## Table: substitution energy and density of states near the Fermi level for point defects in crystals that contain platinum

Below are calculated substitution energy and density of states near the Fermi level for 8 point defects in crystals that contain platinum. The method throughout is r2SCAN+D3(BJ), and the code is VASP.

```
crystal     crystal structure                      defect  substitution energy (eV)  DOS within 0.4 eV of the Fermi level (states/eV per atom)
PtTe                     R-3m  Br-doped, cell of 28 atoms                     0.337                                                      0.420
TiNb2PtS8                P3m1  Hf-doped, cell of 48 atoms                    −1.639                                                      0.336
HfPtTe2Se2               P3m1  Bi-doped, cell of 24 atoms                     0.607                                                      0.286
Pt4Se5S3                 P3m1   I-doped, cell of 36 atoms                     0.999                                                      0.240
ZrPtSe2S2                P3m1  Cl-doped, cell of 24 atoms                    −0.115                                                      0.198
TiPt3Se7S                  Pm   P-doped, cell of 24 atoms                     0.622                                                      0.190
PdPt5Se12                C2/m  As-doped, cell of 36 atoms                     0.461                                                      0.179
PtSnSe3S                 P3m1  Br-doped, cell of 24 atoms                     0.093                                                      0.154
```

Of all the entries, I-doped Pt4Se5S3 has the highest substitution energy, at 0.999 eV, and Hf-doped TiNb2PtS8 has the lowest, at −1.639 eV. Do not look for a trend between the density of states near the Fermi level and the substitution energy here, because the table does not show one. All defects here are neutral. Their energies refer to atoms exchanged with the pure elements.